# Films with (11-20) faces: density of states near the Fermi level and work function

This table covers 10 films with (11-20) faces. Its columns hold the density of states near the Fermi level and work function, which we obtain from WC calculations in SIESTA. The structures come from an earlier relaxation with PBE.

| crystal | crystal structure | film | DOS within 0.2 eV of the Fermi level (states/eV per atom) | work function (eV) |
|---|---|---|---|---|
| Si5C3(11-20) | R3m | 6.4 Å | 0.24 | 4.7 |
| AgSnTeSe(11-20) | R3m | 6.3 Å | 0.33 | 4.6 |
| PtTe(11-20) | R-3m | 5.9 Å | 0.64 | 4.6 |
| WN(11-20) | WC type | 8.6 Å | 0.51 | 4.3 |
| Ta3V2WC6(11-20) | – | 9 Å, W at the surface | 0.44 | 4.3 |
| PdBi(11-20) | NiAs type | 4.3 Å | 0.63 | 3.7 |
| ZrNbSiB(11-20) | R3m | 5.1 Å | 0.67 | 3.7 |
| Ti2CN(11-20) | R-3m | 6.1 Å | 0.57 | 3.4 |
| SrAu2(11-20) | P6/mmm | 9.6 Å | 0.30 | 3.3 |
| ZrHfN2(11-20) | P-6m2 | 9.5 Å | 0.50 | 3.2 |

We see no clear link between the work function and the density of states near the Fermi level here.